We report the distance to the site's neighbours and change in volume per atom of 11 arsenic-doped crystals, calculated at the rev-vdW-DF2 level with VASP 6.6.1.

\begin{tabular}{lrrrr}
\hline
crystal & crystal structure & defect & mean distance to neighbours (Å) & change in volume (\%) \\
\hline
SnBiSbTe4 & R3m & As-doped, cell of 28 atoms & 3.0301 & -2.5 \\
GeBi2Te2Se2 & R3m & As-doped, cell of 28 atoms & 3.0264 & -1.3 \\
Sc4GeTe7 & P-3m1 & As-doped, cell of 36 atoms & 2.8307 & -2.0 \\
Ge2SnTe2Se & P3m1 & As-doped, cell of 24 atoms & 2.8108 & -1.5 \\
GeSb2Te4 & R3m & As-doped, cell of 28 atoms & 2.7849 & -2.1 \\
Sn3Se4S2 & P-3m1 & As-doped, cell of 36 atoms & 2.7377 & -1.0 \\
TaWS4 & P-6m2 & As-doped, cell of 24 atoms & 2.6460 & 0.7 \\
TaWSe4 & P-3m1 & As-doped, cell of 36 atoms & 2.5840 & -0.1 \\
W2TeS3 & P3m1 & As-doped, cell of 24 atoms & 2.5614 & -0.1 \\
TiMo3Te5Se3 & P3m1 & As-doped, cell of 36 atoms & 2.5467 & -0.2 \\
NbWTeSe3 & P3m1 & As-doped, −1\% biaxial strain in the (0001) plane, cell of 24 atoms & 2.5368 & -0.9 \\
\hline
\end{tabular}

The change in volume per atom and the distance to the site's neighbours broadly move in opposite directions: where the change in volume per atom is larger, the distance to the site's neighbours is mostly smaller. For As-doped TaWS4 and As-doped NbWTeSe3 the pattern is reversed: As-doped TaWS4 leads in change in volume per atom (0.7 % against -0.9 %), yet its distance to the site's neighbours is larger (2.6460 Å against 2.5368 Å). The distance to the site's neighbours is largest for As-doped SnBiSbTe4 (3.0301 Å) and smallest for As-doped NbWTeSe3 (2.5368 Å). The 4 crystals that contain tungsten have a mean distance to the site's neighbours of 2.5820 Å, compared with 2.8239 Å for the rest.